# Change in volume per atom and distance to the site's neighbours for a set of point defects in crystals that contain selenium

Data: change in volume per atom and distance to the site's neighbours of 12 point defects in crystals that contain selenium, each value calculated in the chgnet package with CHGNet 0.3.0+D3(BJ).

```
crystal    crystal structure                                                defect  change in volume (%)  mean distance to neighbours (Å)
Sb2TeSe2                 R3m        25% Bi, +2% biaxial strain in the (0001) plane                −0.665                           2.9777
Mo2TeSeS2               P3m1                            Bi-doped, cell of 24 atoms                −0.877                           2.9769
GaInSeS                 P3m1                                                25% As                 1.386                           2.6868
W3MoSe8                 Pmm2                                              12.5% Br                 1.288                           2.6176
Hf3SeS5                 P3m1                            Sc-doped, cell of 36 atoms                 0.285                           2.6011
InSe                     R3m                            Cr-doped, cell of 28 atoms                −3.493                           2.4851
MoSeS                    R3m      6.25% Cl, −3% biaxial strain in the (0001) plane                 0.394                           2.4728
WSeS                   P-3m1                                                 25% P                −2.288                           2.4516
W2TeSe2S                P3m1                                                 25% P                −1.492                           2.4502
WMoSeS3                 P3m1                             P-doped, cell of 36 atoms                 0.021                           2.4302
AlCuSeS                   Cm  11.1% Cl, −2.25% biaxial strain in the (11-20) plane                 0.688                           2.4099
HfSe2              CdI2 type     5.56% N, −0.5% biaxial strain in the (0001) plane                −1.042                           2.0425
```

Highest value of change in volume per atom: GaInSeS with 25% As, 1.386 %. Lowest value: Cr-doped InSe, −3.493 %. No clear connection between the distance to the site's neighbours and the change in volume per atom can be seen here. For Cr-doped InSe, the distance to the site's neighbours is 2.4851 Å and the change in volume per atom is −3.493 %. For MoSeS with 6.25% Cl, these are 2.4728 Å and 0.394 %. The distance to the site's neighbours is nearly the same, the change in volume per atom clearly is not.